In this section we compare 10 point defects in crystals that contain titanium. With r2SCAN in the unnamed plane-wave code, we calculate their distance to the site's neighbours, change in volume per atom and density of states near the Fermi level, which the table lists.

```
crystal    crystal structure                                                             defect  mean distance to neighbours (Å)  change in volume (%)  DOS within 0.4 eV of the Fermi level (states/eV per atom)
HfTiN2                  Pmmn                                          V-doped, cell of 32 atoms                             2.15                 −0.57                                                       0.36
Li4TiNb3                R-3m  Cu-doped, −1% biaxial strain in the (111) plane, cell of 32 atoms                             2.70                 −0.29                                                       0.61
TiAlCu2              Heusler                                         Ge-doped, cell of 32 atoms                             2.62                 −0.01                                                       0.44
Ti3Au                  Pm-3n                                         Ta-doped, cell of 32 atoms                             2.96                  0.27                                                       0.95
TiS                NiAs type                                         Cl-doped, cell of 36 atoms                             2.57                  0.28                                                       0.62
TiAu2                 I4/mmm                                         Cd-doped, cell of 27 atoms                             2.86                  0.73                                                       0.53
TiNi                  P2_1/m                  12.5% Ag, −1.5% biaxial strain in the (010) plane                             2.70                  2.61                                                       0.83
Ti3CN2                 P-3m1                                                              25% B                             2.22                  3.10                                                       0.33
TiNb2N3                 Cmcm                                         Bi-doped, cell of 24 atoms                             2.40                  4.98                                                       0.33
Zr2HfTiN4               P2/m                                                              25% S                             2.52                 13.63                                                       0.34
```

The distance to the site's neighbours ranges from 2.15 Å for V-doped HfTiN2 up to 2.96 Å for Ta-doped Ti3Au. Crystals with a larger distance to the site's neighbours tend to have a higher density of states near the Fermi level as well.

Cd-doped TiAu2 does not follow this trend. Its distance to the site's neighbours is larger than that of Cl-doped TiS (2.86 Å against 2.57 Å), but its density of states near the Fermi level is lower (0.53 states/eV per atom against 0.62 states/eV per atom). Taking the 4 crystals that contain nitrogen as one group, we obtain a mean distance to the site's neighbours of 2.32 Å. The other crystals give 2.73 Å.